### Crystals of space group Cmcm: maximum atomic spin moment, volume per atom and formation energy

Here are maximum atomic spin moment, volume per atom and formation energy for 13 crystals of space group Cmcm. None of these are measured. They were calculated with PBE+U in VASP 6.6.1. Mean atomic mass comes from the formula alone. No calculation is needed.

```
crystal      mean atomic mass (u)  max. spin moment of an atom (μB)  volume per atom (Å³)  formation energy (eV/atom)
Na2Li2VO4                   19.42                              0.96                 12.76                       −2.13
Na2Li2MnO4                  19.87                              2.96                 12.60                       −1.80
LiMgVO4                     20.88                              0.00                 11.15                       −2.68
Na3VF8                      22.66                              0.00                 15.30                       −2.91
K3FeNiO4                    32.87                              2.99                 16.97                       −1.48
K3CrCuO4                    32.98                              3.57                 18.05                       −1.57
VNiCuO4                     33.88                              1.79                 11.20                       −1.67
CsCaVF7                     35.69                              1.01                 16.25                       −3.43
Sr3CrRu2O9                  44.07                              2.76                 12.62                       −2.38
Mn2BiSbO6                   53.66                              4.58                 16.05                       −1.80
EuFe2Ni3P3                  59.18                              6.68                 13.39                       −0.70
Gd2Al9RhRu2                 61.60                              6.94                 17.12                       −0.68
Gd2Ru3Sn9                  120.44                              6.99                 22.44                       −0.21
```

As a rule, a larger maximum atomic spin moment comes with a higher formation energy. The rule is not strict. CsCaVF7 and LiMgVO4 are one exception. The maximum atomic spin moment of CsCaVF7 is larger (1.01 μB against 0.00 μB). But its formation energy is lower (−3.43 eV/atom against −2.68 eV/atom). Mn2BiSbO6 and K3FeNiO4 are another exception. The maximum atomic spin moment of Mn2BiSbO6 is larger, 4.58 μB against 2.99 μB. Yet its formation energy is lower: −1.80 eV/atom against −1.48 eV/atom.